The following formation energy, density and volume per atom of 12 crystals of space group Pm come from calculations I ran in VASP with PBE. I did not calculate the mean atomic mass. It follows from the chemical formula.

| crystal | formation energy (eV/atom) | density (g/cm³) | volume per atom (Å³) | mean atomic mass (u) |
|---|---|---|---|---|
| ScAl3N4 | −1.41 | 3.268 | 11.55 | 22.7 |
| Cu2H2SO | −0.29 | 4.131 | 11.87 | 29.5 |
| HfTi3Si4 | −0.77 | 5.810 | 15.52 | 54.3 |
| Ni2SiGe | −0.32 | 7.196 | 12.58 | 54.5 |
| B5Sb3As8 | 0.24 | 4.924 | 21.47 | 63.7 |
| HfTiTa2Si8 | −0.41 | 7.395 | 15.21 | 67.7 |
| PdPtRu2Si4 | −0.65 | 8.955 | 14.28 | 77.0 |
| CoNi3Pt4Si8 | −0.59 | 9.382 | 13.72 | 77.5 |
| In3Ag5O4 | −0.33 | 7.040 | 18.63 | 79.0 |
| GaIn3As3N | −0.09 | 5.593 | 24.23 | 81.6 |
| Cd3HgS4 | −0.50 | 5.249 | 26.34 | 83.3 |
| CdSn2Pb3S6 | −0.47 | 6.295 | 25.58 | 97.0 |

Where the mean atomic mass is higher, the volume per atom tends to be larger too. CoNi3Pt4Si8 and HfTi3Si4 go against this: CoNi3Pt4Si8 has the higher mean atomic mass of the two (77.5 u against 54.3 u), yet its volume per atom is smaller (13.72 Å³ against 15.52 Å³).

PdPtRu2Si4 and B5Sb3As8 likewise go against the tendency. Although PdPtRu2Si4 has the higher mean atomic mass of the two, at 77.0 u versus 63.7 u for B5Sb3As8, its volume per atom of 14.28 Å³ is smaller than that of B5Sb3As8, which is 21.47 Å³. Mean volume per atom: 14.26 Å³ for the 5 crystals that contain silicon, 19.95 Å³ for the rest. Cd3HgS4 has the largest volume per atom in the table, at 26.34 Å³, and ScAl3N4 the smallest, at 11.55 Å³.